For this part of the work we calculated the surface energy, ionisation energy and mean nearest-neighbour distance of 11 films that contain oxygen, using r2SCAN as implemented in VASP, and the results are collected in the table below.

```json
[
  {"crystal": "ThSeO(100)", "crystal structure": "P4/nmm", "film": "6.0 Å", "surface energy (J/m²)": 1.192, "ionisation energy (eV)": 5.0, "mean nearest-neighbour distance (Å)": 2.5212},
  {"crystal": "Ag4WO4(001)", "crystal structure": "I4/mmm", "film": "7.3 Å", "surface energy (J/m²)": 0.573, "ionisation energy (eV)": 5.0, "mean nearest-neighbour distance (Å)": 2.1085},
  {"crystal": "Y2HfO5(001)", "crystal structure": "Cmcm", "film": "10.8 Å", "surface energy (J/m²)": 1.442, "ionisation energy (eV)": 4.7, "mean nearest-neighbour distance (Å)": 2.0884},
  {"crystal": "Hf2N2O(101)", "crystal structure": "I4/mmm", "film": "3.7 Å", "surface energy (J/m²)": 1.122, "ionisation energy (eV)": 5.4, "mean nearest-neighbour distance (Å)": 1.9770},
  {"crystal": "Ta2ZnO6(100)", "crystal structure": "P4_2/mnm", "film": "9.5 Å", "surface energy (J/m²)": 1.107, "ionisation energy (eV)": 8.0, "mean nearest-neighbour distance (Å)": 1.9081},
  {"crystal": "KBrO3(11-20)", "crystal structure": "R3m", "film": "8.9 Å", "surface energy (J/m²)": 0.202, "ionisation energy (eV)": 6.8, "mean nearest-neighbour distance (Å)": 1.8949},
  {"crystal": "MgZnO2(010)", "crystal structure": "Pmc2_1", "film": "5.6 Å", "surface energy (J/m²)": 1.379, "ionisation energy (eV)": 5.4, "mean nearest-neighbour distance (Å)": 1.8860},
  {"crystal": "NbAlO4(010)", "crystal structure": "P2_12_12", "film": "7.4 Å", "surface energy (J/m²)": 1.413, "ionisation energy (eV)": 6.7, "mean nearest-neighbour distance (Å)": 1.8617},
  {"crystal": "TiGeO4(001)", "crystal structure": "P2_1/c", "film": "7.4 Å", "surface energy (J/m²)": 1.412, "ionisation energy (eV)": 6.9, "mean nearest-neighbour distance (Å)": 1.8426},
  {"crystal": "BiVO4(001)", "crystal structure": "I4_1/a", "film": "8.7 Å", "surface energy (J/m²)": 0.524, "ionisation energy (eV)": 7.5, "mean nearest-neighbour distance (Å)": 1.8298},
  {"crystal": "LuPO4(110)", "crystal structure": "I4_1/amd", "film": "9.6 Å", "surface energy (J/m²)": 1.139, "ionisation energy (eV)": 7.8, "mean nearest-neighbour distance (Å)": 1.6561}
]
```

On the whole, crystals with a higher ionisation energy tend to have a smaller mean nearest-neighbour distance, although the trend is not without exceptions. Against this trend, Ta2ZnO6(100) combines a higher ionisation energy than NbAlO4(010) (8.0 eV versus 6.7 eV) with a mean nearest-neighbour distance that is larger (1.9081 Å versus 1.8617 Å).